I calculated the work function and mean nearest-neighbour distance of 10 films that contain zirconium with PBEsol, using VASP 6.6.1, and the table lists the results.

```
crystal             crystal structure                    film  work function (eV)  mean nearest-neighbour distance (Å)
ZrSi(001)                        Pnma                   7.9 Å               3.953                                2.552
Zr2Au(101)                     I4/mmm                   9.4 Å               3.309                                2.932
ZrSi2(001)                       Cmcm                   7.3 Å               4.338                                2.512
ZrHfAl6(100)                     I4mm                   9.9 Å               4.319                                2.811
ZrHfZn(110)                      I4mm                   4.5 Å               4.240                                2.820
ZrWC2(11-20)                    P-6m2                   9.1 Å               3.418                                2.127
ZrTi2(11-20)                    P-6m2                  11.7 Å               4.335                                2.734
ZrPt(001)                        Cmcm                  12.8 Å               4.103                                2.706
Mg2Zr5Be3B5(11-20)                  –  8 Å, Mg at the surface               3.815                                2.107
MgZr(11-20)                      R-3m                   9.1 Å               3.454                                2.947
```

The largest work function in the table belongs to ZrSi2(001) (4.338 eV), the smallest to Zr2Au(101) (3.309 eV). The mean nearest-neighbour distance does not follow the work function in any clear way here. With work functions of 3.418 eV and 3.454 eV, ZrWC2(11-20) and MgZr(11-20) are almost alike in this respect. Their mean nearest-neighbour distances, 2.127 Å and 2.947 Å, are not.